Sheets that contain sulfur: band gap and energy above the bulk

In this exercise we look at 8 sheets that contain sulfur. Their band gap and energy above the bulk were calculated with LDA, using Quantum ESPRESSO, and are listed in the table.

| crystal | form | band gap (eV) | energy above the bulk (J/m²) |
|---|---|---|---|
| NbS2 | 5 layers | 0.00 | 0.3 |
| MoSeS | 3 layers | 0.28 | 0.3 |
| ZrSeS | 4 layers | 0.32 | 0.2 |
| PtS2 | 2 layers | 0.67 | 0.4 |
| ZrS2 | 2 layers | 0.85 | 0.2 |
| MoS2 | 3 layers | 0.95 | 0.2 |
| WS2 | 3 layers | 1.09 | 0.2 |
| SiS2 | single layer | 1.25 | 0.1 |

On the whole, the energy above the bulk is lower where the band gap is larger. PtS2 goes against this tendency. Its band gap is larger than that of NbS2 (0.67 eV against 0.00 eV), yet its energy above the bulk, 0.4 J/m², is higher than the 0.3 J/m² of NbS2. Of all the crystals listed, SiS2 has the largest band gap (1.25 eV) and NbS2 the smallest (0.00 eV).